### Crystals of space group Immm that contain carbon and their longitudinal speed of sound, lattice parameter a and lattice parameter b

For 10 crystals of space group Immm that contain carbon, the longitudinal speed of sound, lattice parameter a and lattice parameter b were calculated with PBEsol. The program used was VASP 6.6.1. The table below shows the results.

```json
[
  {"crystal": "ZrHf2C3", "longitudinal speed of sound (km/s)": 6.8, "a (Å)": 3.272, "b (Å)": 4.63},
  {"crystal": "Hf2TiC3", "longitudinal speed of sound (km/s)": 6.9, "a (Å)": 3.192, "b (Å)": 4.52},
  {"crystal": "Hf3Ti2C5", "longitudinal speed of sound (km/s)": 7.0, "a (Å)": 3.176, "b (Å)": 4.50},
  {"crystal": "ZrTa2C3", "longitudinal speed of sound (km/s)": 7.1, "a (Å)": 3.185, "b (Å)": 4.52},
  {"crystal": "TiTa2C3", "longitudinal speed of sound (km/s)": 7.3, "a (Å)": 3.113, "b (Å)": 4.40},
  {"crystal": "HfTi2C3", "longitudinal speed of sound (km/s)": 7.9, "a (Å)": 3.118, "b (Å)": 4.42},
  {"crystal": "ZrNb2CN2", "longitudinal speed of sound (km/s)": 7.9, "a (Å)": 3.177, "b (Å)": 4.50},
  {"crystal": "TiNb2C3", "longitudinal speed of sound (km/s)": 9.2, "a (Å)": 3.115, "b (Å)": 4.40},
  {"crystal": "ZrTi2C3", "longitudinal speed of sound (km/s)": 9.2, "a (Å)": 3.134, "b (Å)": 4.45},
  {"crystal": "Ti2VC3", "longitudinal speed of sound (km/s)": 10.3, "a (Å)": 2.990, "b (Å)": 4.23}
]
```

In general, the lattice parameter b is smaller where the longitudinal speed of sound is higher, although there are exceptions. ZrTi2C3 and TiTa2C3 do not follow this tendency. ZrTi2C3 has the higher longitudinal speed of sound (9.2 km/s against 7.3 km/s), but its lattice parameter b is larger (4.45 Å against 4.40 Å). Ti2VC3 has the highest longitudinal speed of sound, 10.3 km/s. ZrHf2C3 has the lowest, 6.8 km/s.